We collect here the elastic constant C13, elastic constant C12, elastic constant C44 and mean nearest-neighbour distance of 10 crystals of space group P-6m2 that contain copper. PET-OMat-S calculations in UPET 0.3.1 provide every value.

```
crystal,C13 (GPa),C12 (GPa),C44 (GPa),mean nearest-neighbour distance (Å)
Ni2CuPt,126,147.9,53,2.5480
Sc2CuSiN4,135,189.5,51,1.9570
GaCu6Sn,86,92.6,49,2.6082
GaCu6Bi,90,79.5,44,2.5909
V2CuAuS4,76,23.3,22,2.2835
Mn2CoCuGeSn,45,119.7,22,2.4849
Al6NiCu,52,136.4,17,2.4849
V2CuAuSe4,64,20.2,12,2.4132
In2CoNiCu2,48,152.2,10,2.5593
V2CuAuTe4,44,32.4,8,2.5820
```

The mean nearest-neighbour distance ranges from 1.9570 Å for Sc2CuSiN4 to 2.6082 Å for GaCu6Sn. The mean nearest-neighbour distance and the elastic constant C13 show no clear relation in this table. GaCu6Bi and V2CuAuTe4 have nearly the same mean nearest-neighbour distance, 2.5909 Å and 2.5820 Å, but their elastic constant C13 differs clearly: 90 GPa against 44 GPa.